The table that follows gathers 13 films with (110) faces together with their mean nearest-neighbour distance, surface energy and work function. The values are not measured but calculated, with AM05 as implemented in SIESTA.

```
crystal        crystal structure    film  mean nearest-neighbour distance (Å)  surface energy (J/m²)  work function (eV)
NaBi(110)                 P4/mmm  12.0 Å                                3.358                  0.373               3.170
ZnSnSb2(110)               I-42d   6.6 Å                                2.701                  0.528               4.511
Li3Ag(110)                 Fm-3m   9.1 Å                                2.752                  0.711               2.732
CaCdAu2(110)             Heusler   9.7 Å                                2.916                  0.918               3.023
LiSc(110)                 P4/mmm  12.5 Å                                2.953                  1.003               2.404
InCoCuAu(110)              F-43m   4.3 Å                                2.586                  1.415               4.293
NiSi(110)                  P2_13   9.6 Å                                2.300                  1.437               4.648
MnCoNiPd(110)               Pmm2   6.5 Å                                2.432                  2.144               4.659
AlRu(110)              CsCl type   6.3 Å                                2.556                  2.624               4.554
VFe(110)               CsCl type   8.0 Å                                2.371                  2.795               4.176
FeNi(110)                 P4/mmm   8.7 Å                                2.434                  3.000               4.336
NiRu(110)                 P4/mmm  10.9 Å                                2.500                  3.115               4.668
Fe(110)                      bcc   9.9 Å                                2.402                  3.130               4.651
```

By and large, mean nearest-neighbour distance and surface energy run against each other in this table. A counterexample: NiRu(110) (mean nearest-neighbour distance 2.500 Å, surface energy 3.115 J/m²) and NiSi(110) (mean nearest-neighbour distance 2.300 Å, surface energy 1.437 J/m²). The mean nearest-neighbour distance of NiRu(110) is larger, yet its surface energy is higher. The mean nearest-neighbour distance hardly distinguishes InCoCuAu(110) from AlRu(110), being 2.586 Å and 2.556 Å respectively. Their surface energy does: 1.415 J/m² for InCoCuAu(110), 2.624 J/m² for AlRu(110). The mean nearest-neighbour distance ranges from 2.300 Å for NiSi(110) to 3.358 Å for NaBi(110).